The table lists the lattice parameter a and band gap of 7 crystals of space group I-4m2 that contain nitrogen, calculated with rSCAN in VASP. The calculations do not produce the mean atomic mass. It comes directly from the chemical formula.

```
crystal,a (Å),mean atomic mass (u),band gap (eV)
AlGa2N3,3.1512,34.74,2.94
Al2InAs2N,3.8215,55.44,0.00
Ti4CN,4.1782,36.25,0.00
AlIn2Sb2N,4.1801,85.69,0.00
Sc2AlInN4,4.4915,35.97,1.83
Sc2GaInN4,4.5347,41.31,2.08
Sc2InBN4,4.6901,33.95,1.04
```

Sc2InBN4 has the largest lattice parameter a in the table, at 4.6901 Å, and AlGa2N3 the smallest, at 3.1512 Å. Sorting by mean atomic mass leaves the lattice parameter a without a recognizable pattern. Among the 3 crystals that contain scandium, the mean lattice parameter a is 4.5721 Å, against 3.8327 Å for all other entries.